For 18 crystals that contain manganese I computed the band gap on the k-point mesh and maximum atomic spin moment with PBE+U in VASP 6.6.1. The table gives the results. A gap below 0.1 eV counts as zero. Calculations of this kind leave open whether all of these crystals can be made. Some have only been proposed on paper.

```
crystal      structure  gap on the k-point mesh (eV)  max. spin moment of an atom (μB)
Na3LiMn8O16         Pm                           0.5                              3.86
Mn2Pb3O6          R-3c                           0.6                              4.55
MnCoHgF6        P4_2nm                           1.3                              4.69
Na2Nb2MnO7        Cmcm                           1.8                              4.63
CsNa2Mn2F7      I4/mmm                           3.8                              4.65
Li4Mn3O8          R-3m                           1.4                              3.12
MnNi3Ge2O8      Pmc2_1                           1.8                              4.62
Sc2Mn2Fe2O9     P2_1/c                           1.5                              4.24
Mn6BiO8          Fm-3m                           0.0                              4.40
MnTl2SiO5       P4/nmm                           0.0                              4.62
Ca2MnOsO6         I4/m                           0.0                              4.46
BaMnB2O6          R-3c                           1.6                              3.19
MnRe2O6       P4_2/mnm                           0.0                              4.56
Li2MnRhF7         Ima2                           1.7                              4.64
YMn3Cr4O12        Im-3                           1.6                              3.98
Sr4Mn2TlO9        Fmm2                           0.0                              3.54
SrMn2F8           I422                           3.4                              3.84
Mn3Pb2O8          R-3m                           1.0                              3.21
```

Knowing the maximum atomic spin moment of a crystal here says little about its band gap on the k-point mesh. For CsNa2Mn2F7 the maximum atomic spin moment is 4.65 μB and the band gap on the k-point mesh 3.8 eV. For MnTl2SiO5 the maximum atomic spin moment is similar at 4.62 μB, but the band gap on the k-point mesh is clearly different at 0.0 eV.